Table of density of states near the Fermi level, lattice parameter a and lattice parameter b for crystals of space group F222 that contain aluminium

The values in the following table are the density of states near the Fermi level, lattice parameter a and lattice parameter b of 6 crystals of space group F222 that contain aluminium. I obtained them from PBE calculations carried out in VASP 6.6.1.

```
crystal  DOS within 0.2 eV of the Fermi level (states/eV per atom)   a (Å)  b (Å)
NbAl4Mo                                                        0.8  5.0338   8.43
TiAl4Mo                                                        0.9  5.0292   8.37
TiAl4W                                                         0.9  5.0202   8.39
TiTaAl4                                                        1.0  5.1448   8.42
TiNbAl4                                                        1.0  5.1782   8.34
Al4WMo                                                         0.5  4.9540   8.34
```

Where one crystal has a larger lattice parameter a than another, its density of states near the Fermi level is usually higher too. Compare NbAl4Mo and TiAl4W. Although the lattice parameter a of NbAl4Mo (5.0338 Å) is larger than that of TiAl4W (5.0202 Å), the density of states near the Fermi level of NbAl4Mo (0.8 states/eV per atom) is lower than that of TiAl4W (0.9 states/eV per atom). Among the crystals that contain molybdenum, 3 in all, the lattice parameter a averages 5.0057 Å. The remaining crystals average 5.1144 Å.